Calculated density and density of states near the Fermi level for crystals that contain ruthenium

Calculated density and density of states near the Fermi level of 15 crystals that contain ruthenium. Method PBEsol, program VASP. Not all crystals listed here are necessarily possible to make. Some exist only on paper, and calculations like these do not settle the question.

| crystal | structure | density (g/cm³) | DOS within 0.2 eV of the Fermi level (states/eV per atom) |
|---|---|---|---|
| SrRu2PbO6 | Imm2 | 8.19 | 0.57 |
| NiRuSiGe | Pm | 8.19 | 0.38 |
| TiTa2Ru3 | P-3m1 | 13.11 | 1.12 |
| Pd4PtRuSi3 | Pm | 10.61 | 0.39 |
| Ru3W | P6_3/mmc | 14.56 | 1.02 |
| SmRuSi | P4/nmm | 7.87 | 3.72 |
| Ta3Ru | P4/mmm | 16.18 | 0.44 |
| Ta2Co3RhRu2 | C2/m | 13.40 | 1.00 |
| Ta4RuN5 | P-6m2 | 14.02 | 0.40 |
| AlRu5 | P-62m | 10.96 | 1.24 |
| AlNiRu2 | F-43m | 9.32 | 1.20 |
| TiTa4Ru5 | P4/mmm | 13.95 | 0.88 |
| NiRhRu2 | Pmmm | 11.87 | 1.35 |
| Ni3RuSi3Ge | Pm | 7.17 | 0.23 |
| TaRu2Sn | Heusler | 13.21 | 1.14 |

- No clear link between density and density of states near the Fermi level appears here.
- Of all entries, Ta3Ru has the highest density and Ni3RuSi3Ge the lowest density, with 16.18 g/cm³ and 7.17 g/cm³.
- The 4 crystals that contain silicon have a mean density of 8.46 g/cm³, the others 12.62 g/cm³.